**Band gaps across a set of crystals that contain hydrogen**

Using the unnamed code with HSE03, the band gaps were calculated for 8 crystals that contain hydrogen, and the results are gathered in the table. The geometries were taken from an earlier relaxation carried out with PBEsol. The mean atomic mass in the table requires no calculation, since it follows from the formula.

```
crystal    structure  band gap (eV)  mean atomic mass (u)
LiHO             R3m            6.4                  7.98
NaCuH2S2          C2            3.6                 25.45
NaCuH2O2          C2            3.4                 20.09
NaCuH2Se2         C2            2.9                 41.08
Ba8P4H2O      I4/mmm            1.1                 82.70
Ba8As4H2O     I4/mmm            1.0                 94.42
Ba8Sb4H2O     I4/mmm            1.0                106.91
Ba8Bi4H2O     I4/mmm            0.9                130.17
```

Of all entries, LiHO shows the largest band gap, 6.4 eV, and Ba8Bi4H2O the smallest, 0.9 eV. The mean atomic mass and the band gap tend to run counter to each other, with a higher mean atomic mass generally accompanied by a smaller band gap.

Still, there are departures from the trend, such as NaCuH2S2 and NaCuH2O2. Here NaCuH2S2 has the higher mean atomic mass, at 25.45 u against 20.09 u, while its band gap is larger, at 3.6 eV against 3.4 eV. Splitting the table helps here: the 4 crystals that contain barium average 1.0 eV in band gap, the remaining ones 4.1 eV.